Table of crystals of two elements with minimum direct gaps

The numbers below are calculated, not measured: minimum direct gaps for 10 crystals of two elements, obtained with PBE+D3 in CP2K 2026.2. The crystal structures were relaxed beforehand with PBE, not with the method used for these values. The mean atomic mass isn't a calculated result. It follows directly from the chemical formula.

| crystal | mean atomic mass (u) | minimum direct gap (eV) |
|---|---|---|
| Al2O3 (R-3c) | 20.4 | 5.830 |
| AlN (zinc blende) | 20.5 | 4.244 |
| CaH2 (Pnma) | 14.0 | 3.872 |
| ZnS (wurtzite) | 48.7 | 2.040 |
| ZnS (P6_3mc) | 48.7 | 1.984 |
| AlAs (zinc blende) | 51.0 | 1.766 |
| SnC (wurtzite) | 65.4 | 1.565 |
| SnC (P6_3mc) | 65.4 | 1.541 |
| ZnAs (Pbca) | 70.2 | 0.624 |
| K3P (P6_3/mmc) | 37.1 | 0.289 |

On the whole, minimum direct gap and mean atomic mass move in opposite directions here. Where the minimum direct gap is larger, the mean atomic mass is usually lower. AlAs and K3P go against the trend. The minimum direct gap is larger for AlAs (1.766 eV versus 0.289 eV), but the mean atomic mass of AlAs (51.0 u) is higher than that of K3P (37.1 u). The mean minimum direct gap is 3.947 eV for the 3 crystals that contain aluminium and 1.702 eV for all the others.